**Computed shear modulus, bulk modulus and longitudinal speed of sound of crystals of space group Cc**

The following data cover 9 crystals of space group Cc. For each, the table gives the shear modulus, bulk modulus and longitudinal speed of sound, calculated with MACE-MPA-0+D3(BJ) in MACE.

| crystal | shear modulus (GPa) | bulk modulus (GPa) | longitudinal speed of sound (km/s) |
|---|---|---|---|
| BaBrClO6 | 12 | 17.6 | 3.1 |
| In3SbP2 | 23 | 61.1 | 4.2 |
| TiGeN2O | 31 | 38.4 | 4.7 |
| ZnSnAsP | 30 | 74.8 | 4.8 |
| HfSiN2O | 51 | 88.2 | 5.3 |
| MgZnSiGeO6 | 44 | 68.8 | 5.5 |
| NbCuO3 | 40 | 165.3 | 6.0 |
| GaP3O9 | 49 | 64.0 | 6.4 |
| ZrSiN2O | 38 | 119.1 | 6.9 |

The highest bulk modulus in the table belongs to NbCuO3 (165.3 GPa). The lowest bulk modulus belongs to BaBrClO6 (17.6 GPa). Broadly, the longitudinal speed of sound follows the bulk modulus: a higher bulk modulus mostly goes with a higher longitudinal speed of sound. One exception is HfSiN2O. Its bulk modulus is higher than that of GaP3O9 (88.2 GPa against 64.0 GPa), yet its longitudinal speed of sound is lower (5.3 km/s against 6.4 km/s).